Calculations with r2SCAN in VASP were carried out for 6 single layers that contain tellurium, and the resulting mean nearest-neighbour distance and minimum direct gap are collected in the table.

```
crystal      mean nearest-neighbour distance (Å)  minimum direct gap (eV)
In4TeSe2S                                  2.635                     1.74
In3BiTe3Se3                                2.779                     0.86
Ga4TeSe2S                                  2.444                     1.90
GaInTe2                                    2.693                     1.74
Al4TeSe2S                                  2.431                     1.98
InGeBiTe4                                  2.975                     0.87
```

The largest minimum direct gap in the table is found for Al4TeSe2S (1.98 eV), and the smallest minimum direct gap for In3BiTe3Se3 (0.86 eV). Where a crystal has a larger mean nearest-neighbour distance than another, its minimum direct gap is in most cases smaller.

A counterexample is given by InGeBiTe4 and In3BiTe3Se3. Although InGeBiTe4 has the larger mean nearest-neighbour distance (2.975 Å against 2.779 Å), a larger minimum direct gap is obtained for it (0.87 eV against 0.86 eV). When only the 3 crystals that contain sulfur are considered, the mean minimum direct gap is 1.87 eV. The rest average 1.16 eV.